Crystals of space group P4/mmm that contain copper, calculated Fermi velocity and lattice parameter a

The Fermi velocity and lattice parameter a of 10 crystals of space group P4/mmm that contain copper were calculated with r2SCAN+SOC, using the unnamed plane-wave code, and are given in the table.

| crystal | mean Fermi velocity (×10⁵ m/s) | a (Å) |
|---|---|---|
| La2CdCu | 3.596 | 3.77 |
| La2CuAg | 4.224 | 3.73 |
| La2CuAu | 4.566 | 3.71 |
| La2CuPd | 4.401 | 3.68 |
| In2CuIr | 4.347 | 3.36 |
| Ti2CuMo | 3.343 | 3.18 |
| Ga2CuIr | 4.661 | 3.07 |
| Al2CuIr | 6.969 | 2.96 |
| CuAu | 10.680 | 2.84 |
| CuMo | 5.868 | 2.57 |

La2CdCu has the largest lattice parameter a at 3.77 Å. CuMo has the smallest lattice parameter a at 2.57 Å. Crystals with a larger lattice parameter a mostly have a lower Fermi velocity, with some exceptions. La2CuAu and Ti2CuMo go against this: La2CuAu has the larger lattice parameter a (3.71 Å against 3.18 Å) but the higher Fermi velocity (4.566 ×10⁵ m/s against 3.343 ×10⁵ m/s). For the 4 crystals that contain lanthanum, mean lattice parameter a is 3.72 Å. For all others it is 3.00 Å.